# Calculated change in volume per atom and distance to the site's neighbours of point defects in crystals that contain tellurium

We calculated change in volume per atom and distance to the site's neighbours for 12 point defects in crystals that contain tellurium with PBEsol. The unnamed code was used for all runs. The results are listed below.

```
crystal,crystal structure,defect,change in volume (%),mean distance to neighbours (Å)
ZnTe,zinc blende,"C-doped, cell of 32 atoms",-1.690,2.413
AlCdBiTe,R3m,"P-doped, cell of 28 atoms",-2.468,2.449
CdHgTeS,R3m,"Ag-doped, cell of 28 atoms",-1.179,2.630
MgZn2Te3,Cm,25% Al,-0.381,2.658
CdCu2GeTe4,I-42m,12.5% Bi,0.780,2.693
CdHg3Te4,Pmm2,16.7% Ga,-0.484,2.707
InCuTe2,I-42d,25% Bi,1.395,2.747
GaCuHg2Te4,I-4,"Mg-doped, cell of 40 atoms",2.080,2.775
Zr5Te4,I4/m,"Se-doped, cell of 27 atoms",-0.974,2.796
Sb4Te5Se,P1,"Cl-doped, cell of 40 atoms",0.510,2.936
MgZn6Te2Se5,R3m,"Sb-doped, cell of 42 atoms",1.058,2.971
MgCu2GeTe4,I-42m,"Pb-doped, cell of 40 atoms",3.742,3.076
```

Pb-doped MgCu2GeTe4 has the largest change in volume per atom in the table, at 3.742 %. P-doped AlCdBiTe has the smallest, at -2.468 %. Where the distance to the site's neighbours is larger, the change in volume per atom is mostly larger too. The tendency does not hold for Se-doped Zr5Te4 and CdCu2GeTe4 with 12.5% Bi. Here Se-doped Zr5Te4 has the larger distance to the site's neighbours, 2.796 Å against 2.693 Å, but a smaller change in volume per atom, -0.974 % against 0.780 %. Mg-doped GaCuHg2Te4 and Se-doped Zr5Te4 have nearly the same distance to the site's neighbours, 2.775 Å and 2.796 Å. Their changes in volume per atom differ clearly: 2.080 % against -0.974 %. Of the crystals listed, 4 contain copper. Their mean change in volume per atom is 1.999 %, against -0.701 % for the others.